# Density, volume per atom, bulk modulus and maximum zone-centre phonon frequency without LO shift for a set of crystals of space group P3m1

For 9 crystals of space group P3m1, we calculated the density, volume per atom, bulk modulus and maximum zone-centre phonon frequency without LO shift with PET-OMat-S, using UPET. The results are collected in the table.

```
crystal	density (g/cm³)	volume per atom (Å³)	bulk modulus (GPa)	max. phonon at Γ, no LO shift (cm⁻¹)
Mg6Te2SeS3	2.93	27.2	43.7	375.1
TiAlInP3	3.41	23.0	69.8	392.9
TaSi7C8	4.48	11.0	204.4	885.4
Cd6Te2SeS3	5.10	30.0	43.9	270.4
Zn5NiO6	5.39	12.4	128.3	533.6
Zr2HfCN2	9.02	12.3	232.0	579.5
AgAuSn2	9.37	24.0	61.5	165.2
CuAgAu3Sn3	10.57	22.0	74.2	204.2
TiTa2Co8W	11.92	12.4	209.1	370.2
```

On the whole, the bulk modulus falls as the volume per atom rises: where the volume per atom is larger, the bulk modulus is mostly lower. Not every pair fits. Take Cd6Te2SeS3 (volume per atom 30.0 Å³, bulk modulus 43.9 GPa) and Mg6Te2SeS3 (volume per atom 27.2 Å³, bulk modulus 43.7 GPa): Cd6Te2SeS3 has the larger volume per atom, yet its bulk modulus is higher. With 232.0 GPa, the bulk modulus of Zr2HfCN2 is the highest in this table. The bulk modulus of Mg6Te2SeS3, 43.7 GPa, is the lowest. A close volume per atom does not mean a close bulk modulus. For Zn5NiO6, the volume per atom is 12.4 Å³ and the bulk modulus 128.3 GPa, for Zr2HfCN2 the volume per atom is 12.3 Å³ and the bulk modulus 232.0 GPa.